### Calculated surface energy and mean nearest-neighbour distance of films that contain molybdenum

For 12 films that contain molybdenum, the surface energy and mean nearest-neighbour distance were calculated in UPET with PET-OMAD-S, and the table collects the results.

```
crystal,crystal structure,film,surface energy (J/m²),mean nearest-neighbour distance (Å)
TaMoN2(11-20),P3m1,9.2 Å,1.3,1.9880
WMo3N2(100),Imm2,6.3 Å,2.0,2.0647
HfMoN2(11-20),P-6m2,5.4 Å,1.3,2.1040
Ni3Mo(100),Pmmn,4.2 Å,2.4,2.4058
TiMoSi4(110),F222,8.2 Å,2.5,2.4586
MoSi2(001),I4/mmm,3.9 Å,2.4,2.5309
W2MoSi6(001),Fmmm,20.4 Å,2.2,2.5523
W5Mo2(100),Fmmm,7.9 Å,4.1,2.5745
TiNbMo2(010),Imm2,4.4 Å,2.5,2.5779
WMo6(110),C2/m,8.6 Å,3.2,2.5860
AlMo(010),Cmmm,8.7 Å,2.1,2.6064
W5Mo(100),C2/m,9.5 Å,4.3,2.6415
```

- As a tendency, crystals with a higher surface energy also showed a larger mean nearest-neighbour distance.
- A counterexample was TiMoSi4(110) compared with AlMo(010). Its surface energy of 2.5 J/m² exceeded the 2.1 J/m² of AlMo(010), but its mean nearest-neighbour distance of 2.4586 Å was smaller than the 2.6064 Å of AlMo(010).
- The mean surface energy was 1.5 J/m² for the 3 crystals that contain nitrogen, against 2.9 J/m² for the rest.